### Crystals that contain oxygen compared by band gaps

Take 9 crystals that contain oxygen. Their band gaps were worked out with revTPSS in VASP, and that is what the table shows. The crystal structures were relaxed beforehand with PBEsol, and these calculations start from those structures. The mean atomic mass column is different from the others, since it comes straight from the formula rather than from any calculation.

```
crystal	structure	mean atomic mass (u)	band gap (eV)
Sc2Si2O7	C2/m	23.46	4.670
SrSi2PbO6	P4/mmm	44.70	1.914
GeSn3O8	Pmmm	46.40	0.925
BaRuO3	cubic perovskite	57.28	0.000
FeSbO3	R3c	45.12	1.191
ZrNb2MoO8	Pmm2	41.75	0.000
EuTi2PbO6	P4/mmm	55.09	0.000
GeSn3O8	Immm	46.40	1.096
Nb2B2SO7	Cm	29.29	1.190
```

If you sort by mean atomic mass, the band gaps tend to drop as you go, so a higher mean atomic mass mostly goes with a smaller band gap. Compare GeSn3O8 (Immm) with ZrNb2MoO8. The mean atomic mass is higher for GeSn3O8 (Immm) (46.40 u against 41.75 u), but the band gap of GeSn3O8 (Immm) is larger (1.096 eV against 0.000 eV).